## Calculated elastic constant C44 and volume per atom of crystals of three elements

The following elastic constant C44 and volume per atom of 10 crystals of three elements come from calculations I ran in UPET with PET-OMat-S.

| crystal | structure | C44 (GPa) | volume per atom (Å³) |
|---|---|---|---|
| Pb5Te4S | I4/mmm | 10.8 | 33.85 |
| PtRhPb4 | I422 | 12.4 | 23.74 |
| Fe2TeSe | P-3m1 | 24.8 | 17.66 |
| Mg4As2S | P4/mmm | 31.0 | 22.23 |
| ThAl8Cu4 | I4/mmm | 51.5 | 15.71 |
| MgZn2Cu | Heusler | 52.6 | 14.83 |
| Hf5SiN8 | I-4 | 61.4 | 13.19 |
| HfTiFe4 | F-43m | 75.9 | 13.45 |
| Fe2Co2Pt3 | I4mm | 96.7 | 13.35 |
| Ta3Nb5P8 | P3m1 | 181.6 | 16.11 |

As a rule, a higher elastic constant C44 goes with a smaller volume per atom here, with some exceptions. Ta3Nb5P8 goes against this. Its elastic constant C44 is higher than that of Hf5SiN8 (181.6 GPa against 61.4 GPa), yet its volume per atom is larger (16.11 Å³ against 13.19 Å³). At the top end of volume per atom is Pb5Te4S with 33.85 Å³. At the bottom end is Hf5SiN8 with 13.19 Å³.